**Calculated density of states near the Fermi level, density and mean nearest-neighbour distance for crystals of space group P4/nmm**

For 17 crystals of space group P4/nmm, density of states near the Fermi level, density and mean nearest-neighbour distance were calculated with r2SCAN, using VASP 6.6.1. The table gives the results. No calculation went into the mean atomic mass. It is taken from the formula.

\begin{tabular}{lrrrr}
\hline
crystal & DOS within 0.2 eV of the Fermi level (states/eV per atom) & density (g/cm³) & mean atomic mass (u) & mean nearest-neighbour distance (Å) \\
\hline
PdIrGe & 0.621 & 13.01 & 123.76 & 2.41 \\
CuW & 0.497 & 14.61 & 123.69 & 2.58 \\
TiAu & 0.503 & 12.05 & 122.42 & 2.72 \\
TaCu & 0.879 & 13.49 & 122.25 & 2.63 \\
HfPdGe & 0.681 & 10.94 & 119.18 & 2.64 \\
PtSi & 0.123 & 12.75 & 111.58 & 2.41 \\
NbSiBi & 0.267 & 9.33 & 109.99 & 2.74 \\
ZrAg & 0.543 & 8.26 & 99.55 & 2.91 \\
LaRh2As2 & 0.638 & 8.83 & 98.91 & 2.64 \\
NbPdGe & 0.656 & 9.01 & 90.65 & 2.60 \\
NiRu2 & 1.217 & 11.43 & 86.94 & 2.56 \\
SrSnP & 0.263 & 4.57 & 79.10 & 2.66 \\
ZrCu & 0.568 & 7.42 & 77.39 & 2.70 \\
TiCu & 0.580 & 6.54 & 55.71 & 2.58 \\
ZrCuSi2 & 0.370 & 5.66 & 52.73 & 2.53 \\
NbAlC & 0.449 & 5.58 & 43.97 & 2.06 \\
CaFePF & 0.435 & 4.17 & 36.47 & 2.25 \\
\hline
\end{tabular}

Of all entries, CuW shows the highest density (14.61 g/cm³) and CaFePF the lowest (4.17 g/cm³). Mostly, the mean atomic mass is higher in crystals whose density is higher. Against the trend, NiRu2 has a higher density than ZrAg, 11.43 g/cm³ against 8.26 g/cm³, and a mean atomic mass that is lower, 86.94 u against 99.55 u. Why is ZrAg less dense than NiRu2 when its atoms are heavier? Its volume per atom is 20.0 Å³, against 12.6 Å³. Density is mean atomic mass divided by volume per atom, so the extra room accounts for it. Likewise, TiCu does not follow the rule when set against SrSnP. Its density is higher (6.54 g/cm³ against 4.57 g/cm³), but its mean atomic mass is lower (55.71 u against 79.10 u). SrSnP is less dense than TiCu even though its atoms are heavier. They take up more room: 28.7 Å³ per atom against 14.1 Å³. Density is mean atomic mass over volume per atom, so this accounts for the difference.